Calculated densities of states near the Fermi level of crystals that contain molybdenum

The following table gives densities of states near the Fermi level for 15 crystals that contain molybdenum. These are calculated values, obtained with FLEUR MaX-R8.1 at the LDA (VWN) level. The geometries used here are those obtained from an earlier relaxation with r2SCAN. Mean atomic masses are taken from the formulae rather than from the calculations.

```
crystal            mean atomic mass (u)  DOS within 0.2 eV of the Fermi level (states/eV per atom)
ZrTi2MoC4 (C2/m)                     41                                                       0.35
ZrTi2MoSi4 (C2/m)                    49                                                       0.57
NbWMo2 (F-43m)                      117                                                       0.49
Nb2Mo2CN3 (P3m1)                     54                                                       0.27
CrWMoN3 (P3m1)                       62                                                       0.69
NbVMo2 (F-43m)                       84                                                       0.74
V6Mo (R-3)                           57                                                       1.48
TaMo3N4 (P-3m1)                      66                                                       0.37
W2MoSi6 (Fmmm)                       70                                                       0.08
ZrTiMo2Si4 (Pmm2)                    55                                                       0.62
Ta2NbMoP4 (P3m1)                     84                                                       0.32
NbMo3C2N2 (Pm)                       54                                                       0.26
PtIrWMo (Pmm2)                      167                                                       0.51
Ti2Mo (I4/mmm)                       64                                                       1.67
Ta3MoO6 (R3)                         73                                                       0.56
```

No clear trend links mean atomic mass with density of states near the Fermi level across these crystals. Ti2Mo shows the highest density of states near the Fermi level in the table, at 1.67 states/eV per atom, whilst W2MoSi6 shows the lowest, at 0.08 states/eV per atom.